**Point defects in crystals that contain hafnium, with computed defect formation energy and maximum shift of a host atom**

The following values of defect formation energy and maximum shift of a host atom were computed for 8 point defects in crystals that contain hafnium. All calculations were performed with PET-OMat-S in UPET 0.3.1.

| crystal | crystal structure | defect | defect formation energy (eV) | max. shift of a host atom (Å) |
|---|---|---|---|---|
| ZrHf2TiO8 | P-42m | Hf vacancy, cell of 23 atoms | 16.2 | 0.29 |
| ZrHf7CN7 | Cm | N vacancy (site 6 of 7), cell of 31 atoms | 3.3 | 0.07 |
| Hf2TiNiSi8 | Pm | Hf interstitial, cell of 25 atoms | 2.1 | 1.35 |
| Hf3Se2S4 | – | S vacancy (site 2 of 2), sheet, cell of 26 atoms | 3.3 | 0.32 |
| HfMoN2 | P-6m2 | N vacancy, cell of 35 atoms | 0.8 | 0.09 |
| Hf2Mn | Fd-3m | Hf vacancy (14-fold site), cell of 23 atoms | 3.1 | 0.19 |
| Hf3TiC4 | R-3m | B interstitial, cell of 33 atoms | 2.6 | 0.45 |
| Zr4HfN5 | R-3m | Hf-on-Zr antisite (site 1 of 2), cell of 30 atoms | 0.0 | 0.04 |

When the maximum shift of a host atom is compared with the defect formation energy, no consistent pattern is found for these crystals. A mean maximum shift of a host atom of 0.70 Å is obtained for the 3 crystals that contain titanium, and one of 0.14 Å for the rest. Neutral defects are considered, and the energies are referred to the pure elements as the source and sink of atoms.